Table entries give the refractive index at 589 nm and volume per atom for 11 crystals that contain sulfur. These values come from HSE06 calculations carried out in VASP 6.6.1.

```
crystal             refractive index at 589 nm  volume per atom (Å³)
Mg3ZnSe2S2 (Pm)                            2.2                  23.6
Ga3InS6 (P1)                               2.4                  23.1
Al2TeS2 (I4_1md)                           2.4                  25.7
AlGaTeS2 (Imm2)                            2.5                  26.0
Sc2CuAgS4 (P222_1)                         2.5                  22.7
Ga2TeS2 (I4_1md)                           2.5                  26.1
CaAg2S2 (P-3m1)                            2.6                  20.9
ScCuS2 (I-42d)                             2.6                  21.3
CuBS2 (I-42d)                              2.6                  14.1
CuBSeS (P-4)                               2.7                  15.5
AlGa2Ag3S6 (P31c)                          2.9                  18.7
```

In general, the volume per atom falls as the refractive index at 589 nm rises, though not in every case. The tendency does not hold for Ga2TeS2 and Mg3ZnSe2S2. Of the two, Ga2TeS2 has the higher refractive index at 589 nm, at 2.5 compared with 2.2. Its volume per atom, however, is larger: 26.1 Å³ compared with 23.6 Å³. Among the 3 entries that contain tellurium, the mean volume per atom is 25.9 Å³. Among the other entries, it is 20.0 Å³.